Using SevenNet-0 as implemented in SevenNet, we computed the surface energy and mean nearest-neighbour distance of 11 films with (11-20) faces, and the table shows them side by side.

<table>
<tr><th>crystal</th><th>crystal structure</th><th>film</th><th>surface energy (J/m²)</th><th>mean nearest-neighbour distance (Å)</th></tr>
<tr><td>Ba2AuPtAs2(11-20)</td><td>P-6m2</td><td>8.9 Å</td><td>0.50</td><td>2.7726</td></tr>
<tr><td>Sn5Se3S2(11-20)</td><td>R-3m</td><td>6.3 Å</td><td>0.33</td><td>2.7214</td></tr>
<tr><td>MnCoSn(11-20)</td><td>P6_3/mmc</td><td>6.4 Å</td><td>1.28</td><td>2.5694</td></tr>
<tr><td>Zn5Te4Se(11-20)</td><td>R3m</td><td>8.5 Å</td><td>0.20</td><td>2.5680</td></tr>
<tr><td>In2AsN(11-20)</td><td>R3m</td><td>3.9 Å</td><td>0.27</td><td>2.2446</td></tr>
<tr><td>TaNbC(11-20)</td><td>P3m1</td><td>7.8 Å</td><td>2.96</td><td>2.1317</td></tr>
<tr><td>ZrTiN2(11-20)</td><td>P-6m2</td><td>6.1 Å</td><td>2.05</td><td>2.0899</td></tr>
<tr><td>GaInAsN(11-20)</td><td>P3m1</td><td>3.8 Å</td><td>0.34</td><td>2.0771</td></tr>
<tr><td>Li2ClF(11-20)</td><td>P3m1</td><td>7.1 Å</td><td>0.09</td><td>1.9658</td></tr>
<tr><td>AlWN2(11-20)</td><td>P3m1</td><td>7.5 Å</td><td>1.02</td><td>1.9136</td></tr>
<tr><td>TaSi3C4(11-20)</td><td>P3m1</td><td>6.3 Å</td><td>2.34</td><td>1.8538</td></tr>
</table>

Li2ClF(11-20) has the lowest surface energy in the set, 0.09 J/m², while that of TaNbC(11-20) is the highest, at 2.96 J/m². Set against each other, the surface energies and mean nearest-neighbour distances of these crystals scatter without a clear pattern.